The following 14 crystals of space group I-4m2 were calculated with PBEsol. The program was VASP. The table shows their Grüneisen parameter, Debye temperature, shear modulus and maximum zone-centre phonon frequency without LO shift.

```
crystal,Grüneisen parameter at 300 K,elastic Debye temperature (K),shear modulus (GPa),"max. phonon at Γ, no LO shift (cm⁻¹)"
Cd2HgSe3,0.42,168,14.9,182.66
Mg2CdS3,0.48,283,17.8,369.13
ZnCd2Se3,0.58,205,18.5,205.05
Zn2HgSe2S,0.65,228,23.4,278.69
Zn2CdO3,0.44,308,28.6,511.02
Ge5Sn,0.64,303,38.7,264.21
Ga2BSbAs2,0.59,331,42.3,550.39
Al2GaAsP2,0.56,437,45.4,437.28
SiGe5,0.71,382,51.9,389.91
Ga3AsN2,0.83,420,56.4,552.70
Si5Ge,0.47,551,60.3,494.82
Al3PN2,0.65,691,70.9,646.06
NbNiRuSi2,1.88,474,86.7,559.44
ZrNiRuSi2,1.73,509,98.8,522.01
```

At the top of the range lies ZrNiRuSi2, with a shear modulus of 98.8 GPa. At the bottom lies Cd2HgSe3, with 14.9 GPa. Crystals with a higher shear modulus tend to have a higher Debye temperature as well. The rule is not strict.

Compare NbNiRuSi2 and Si5Ge. The shear modulus of NbNiRuSi2 is higher, at 86.7 GPa against 60.3 GPa. Yet its Debye temperature is lower: 474 K against 551 K. On average, the shear modulus is 74.4 GPa for the 4 crystals that contain silicon, and 35.7 GPa for the rest.